Calculated effective electron mass and lattice parameter a of crystals of space group P3m1 that contain sulfur

The effective electron mass and lattice parameter a listed here for 10 crystals of space group P3m1 that contain sulfur are calculated values. We obtained them with PBE+D3(BJ) in VASP 6.6.1.

| crystal | electron mass (mₑ) | a (Å) |
|---|---|---|
| GaIn3Te2S2 | 0.09 | 4.0410 |
| GaIn3Se2S2 | 0.11 | 3.8826 |
| Ga8Se7S | 0.13 | 3.7516 |
| Sn3Se2S4 | 0.34 | 3.7248 |
| Hf2Sn2SeS7 | 0.45 | 3.6511 |
| Zr3SeS5 | 0.56 | 3.6519 |
| WMoTeS3 | 0.57 | 3.2302 |
| Zr5SeS9 | 0.57 | 3.6448 |
| WMo3Se4S4 | 0.60 | 3.2120 |
| Zr2Sn2SeS7 | 0.62 | 3.6646 |

As a rule, the effective electron mass is smaller where the lattice parameter a is larger. This is a tendency, not a strict law. Zr2Sn2SeS7 and WMoTeS3 are an example where the tendency fails: the lattice parameter a of Zr2Sn2SeS7 is larger (3.6646 Å against 3.2302 Å), and still its effective electron mass, 0.62 mₑ, is larger than the 0.57 mₑ found for WMoTeS3. Of the crystals listed, GaIn3Te2S2 has the largest lattice parameter a (4.0410 Å) and WMo3Se4S4 the smallest (3.2120 Å).